Table of effective hole mass and minimum direct gap: crystals of space group P4/mmm

Below are calculated values of the effective hole mass and minimum direct gap for 11 crystals of space group P4/mmm. The method throughout was PBE, run in GPAW 26.7.0. Unlike the other columns, the mean atomic mass is not a computed quantity but follows from the formula.

```
crystal     hole mass (mₑ)  mean atomic mass (u)  minimum direct gap (eV)
SrMgF4               2.156                  31.3                    5.829
CsYTi2O6             1.544                  41.4                    1.762
Na5AuSO2             1.470                  41.8                    2.209
SrMgCl4              1.005                  42.3                    3.245
Sr3Hf2SnO9           1.379                  58.8                    3.131
Ba2ScTaO6            1.627                  59.7                    1.290
SrMgBr4              0.837                  71.9                    2.036
Ba3MgP2O             0.380                  73.5                    0.648
Ba3ZnP2O             0.334                  79.3                    0.603
RbTlSn2I6            0.045                 128.9                    0.422
CsRbAu2              0.210                 153.1                    1.721
```

Where the mean atomic mass is higher, the effective hole mass is mostly smaller, though not in every case. Compare Ba2ScTaO6 and Na5AuSO2. Although Ba2ScTaO6 has the higher mean atomic mass (59.7 u, with 41.8 u for Na5AuSO2), its effective hole mass is larger, at 1.627 mₑ against 1.470 mₑ. The largest effective hole mass in the table belongs to SrMgF4 (2.156 mₑ), and the smallest to RbTlSn2I6 (0.045 mₑ).

Not all of these crystals need exist outside calculations. Some are purely hypothetical, and these results say nothing about whether they can be made.